The following table holds calculated values. It gives the minimum optical phonon frequency and volume per atom for 9 crystals that contain ruthenium. The calculations used SevenNet-0 in SevenNet 0.13.0.

| crystal | min. optical phonon at Γ (cm⁻¹) | volume per atom (Å³) |
|---|---|---|
| NbRuO4 (P2_1/c) | -90 | 10.600 |
| Ca2LiRuO6 (I4/m) | -70 | 11.371 |
| Al2Cu9Ru (P-3m1) | 37 | 12.544 |
| Ru2SnPbO6 (P4/mmm) | -189 | 12.630 |
| BaRu2PbO6 (Imm2) | 49 | 13.142 |
| Hf2VRu3Si3 (Amm2) | 85 | 15.083 |
| Nb3AlRu8 (R3m) | -75 | 15.503 |
| LuRu2Si2 (I4/mmm) | 67 | 16.416 |
| LiIn2Ru (Heusler) | 94 | 17.483 |

No crystal in the table has a volume per atom above that of LiIn2Ru, which is 17.483 Å³. None has a volume per atom below that of NbRuO4, which is 10.600 Å³. The table shows a tendency. The volume per atom mostly grows with the minimum optical phonon frequency. Compare Ca2LiRuO6 with Ru2SnPbO6. The minimum optical phonon frequency is higher for Ca2LiRuO6 (-70 cm⁻¹ against -189 cm⁻¹). The volume per atom is smaller for Ca2LiRuO6 (11.371 Å³ against 12.630 Å³). This runs against the tendency. Read the negative values in this table as imaginary frequencies. A structure with an imaginary frequency is not stable in the form given here.